The table below lists the volume per atom, basal-plane Drude plasma energy and formation energy of 10 crystals of space group P3m1 that contain silver, all calculated with PBEsol in VASP.

| crystal | volume per atom (Å³) | basal-plane Drude plasma energy (eV) | formation energy (eV/atom) |
|---|---|---|---|
| AgAu | 16.8 | 8.89 | −0.03 |
| AlCuAg | 14.5 | 7.41 | −0.03 |
| Cu2AgIr | 13.5 | 7.36 | 0.17 |
| AlAg | 16.3 | 6.92 | −0.05 |
| Cu2AgRu | 13.4 | 6.81 | 0.29 |
| CoAg | 13.7 | 6.71 | 0.26 |
| InCuAgPd | 16.2 | 6.61 | 0.00 |
| CuAg2Ru | 14.5 | 6.38 | 0.29 |
| Al3CuAg | 16.0 | 6.23 | −0.07 |
| TiCuAg | 14.9 | 5.31 | 0.10 |

On the whole, volume per atom goes down as formation energy goes up: where the formation energy is higher, the volume per atom tends to be smaller. AgAu and Al3CuAg go against this. AgAu has the higher formation energy of the two (−0.03 eV/atom against −0.07 eV/atom), yet its volume per atom is larger: 16.8 Å³ against 16.0 Å³. 3 of the crystals contain aluminium. Their formation energy averages −0.05 eV/atom, while the others come to 0.15 eV/atom.